### Calculated values of density and mean nearest-neighbour distance for crystals that contain nitrogen

The density and mean nearest-neighbour distance of 11 crystals that contain nitrogen were computed at the PET-OMAD-S level with UPET. The table below gives the results. Mean atomic masses were taken from the chemical formulas, not from the calculations.

| crystal | structure | mean atomic mass (u) | density (g/cm³) | mean nearest-neighbour distance (Å) |
|---|---|---|---|---|
| WN | P6_3mc | 98.9 | 16.40 | 2.168 |
| Al3GaInB3N8 | Pm | 25.6 | 4.60 | 1.714 |
| YAlN2 | R3m | 36.0 | 4.24 | 1.990 |
| Si5GeN8 | R-3m | 23.2 | 4.50 | 1.817 |
| Zr3TiN4 | P4/mmm | 47.2 | 6.97 | 2.186 |
| Ga3AlN4 | I-42m | 36.5 | 5.44 | 1.914 |
| Sc2SeN | P4/mmm | 45.7 | 4.92 | 2.490 |
| Ti2NbN2 | R3m | 43.3 | 6.37 | 2.105 |
| GaAl3N4 | I-42m | 25.8 | 4.01 | 1.901 |
| Sc5GaN6 | P4/mmm | 31.5 | 4.81 | 2.182 |
| Mg4ZrSi2SnN8 | P1 | 29.7 | 4.06 | 1.908 |

Sc2SeN had the largest mean nearest-neighbour distance, at 2.490 Å, and Al3GaInB3N8 the smallest, at 1.714 Å. The mean atomic mass mostly rose with the mean nearest-neighbour distance across the table. An exception appeared between Sc2SeN and WN. The mean nearest-neighbour distance was 2.490 Å for Sc2SeN and 2.168 Å for WN, but the mean atomic mass was 45.7 u and 98.9 u, so the mean atomic mass of Sc2SeN was lower. For WN the mean nearest-neighbour distance was 2.168 Å and the mean atomic mass 98.9 u. For Sc5GaN6 the mean nearest-neighbour distance was close, at 2.182 Å, but the mean atomic mass was 31.5 u.